Crystals that contain silicon: maximum atomic spin moment and mean nearest-neighbour distance

This report covers 6 crystals that contain silicon. Their maximum atomic spin moment and mean nearest-neighbour distance were obtained from PBEsol calculations carried out with GPAW. The mean atomic mass is not a calculated property here. It is taken straight from the composition given by the formula.

\begin{tabular}{lrrrr}
\hline
crystal & structure & max. spin moment of an atom (μB) & mean nearest-neighbour distance (Å) & mean atomic mass (u) \\
\hline
MnNiRhSi & F-43m & 3.293 & 2.5137 & 61 \\
NbCrSi4N6 & P-3m1 & 2.758 & 1.9593 & 28 \\
Ba2MnSiS6 & P-3m1 & 2.722 & 2.5021 & 55 \\
Fe3Co3Si2 & R3m & 2.689 & 2.4012 & 50 \\
Mn2CoSi & F-43m & 2.435 & 2.4104 & 49 \\
HfMnSi2 & Pmn2\_1 & 1.093 & 2.4443 & 72 \\
\hline
\end{tabular}

There is a tendency in the table: a higher mean atomic mass mostly comes with a larger mean nearest-neighbour distance. The tendency does not hold for Fe3Co3Si2 and Mn2CoSi. The mean atomic mass of Fe3Co3Si2 is higher, 50 u compared with 49 u, but its mean nearest-neighbour distance, 2.4012 Å, is smaller than that of Mn2CoSi, 2.4104 Å.